This table brings together 11 crystals that contain selenium and their band gaps. The numbers come from LAK calculations run in VASP. The crystal structures had been relaxed beforehand with PBEsol. Keep in mind that the mean atomic mass column is taken from the formula, not from the calculations.

```
crystal              mean atomic mass (u)  band gap (eV)
ZnBeSe2 (P3m1)                         58           3.30
Mg6Cd2SeS7 (Cm)                        42           3.27
MgZn3Se2S2 (Fmm2)                      55           2.94
ScZn2Se3F (P-6m2)                      62           1.57
Zn3PbTe2Se2 (Cm)                      102           1.44
Cd4Te3Se (Pm)                         114           1.21
Zn3Hg2SeS4 (R3m)                       80           1.06
Ge4TeSeS2 (Pm)                         70           0.23
GeSb2Te2Se2 (I-4m2)                   104           0.00
Hg2SeS (Pmc2_1)                       128           0.00
ZrHfNbSe6 (P3m1)                       93           0.00
```

The mean band gap is 2.06 eV among the 5 crystals that contain zinc, compared with 0.79 eV among the rest. A larger band gap mostly goes with a lower mean atomic mass in this table, although the trend is not strict. Not all crystals follow this pattern. The band gap is larger for Zn3PbTe2Se2 (1.44 eV) than for Ge4TeSeS2 (0.23 eV), whereas the mean atomic mass of Zn3PbTe2Se2 (102 u) is higher than that of Ge4TeSeS2 (70 u).

These results do not show whether each crystal can be made. Some of them exist only on paper so far.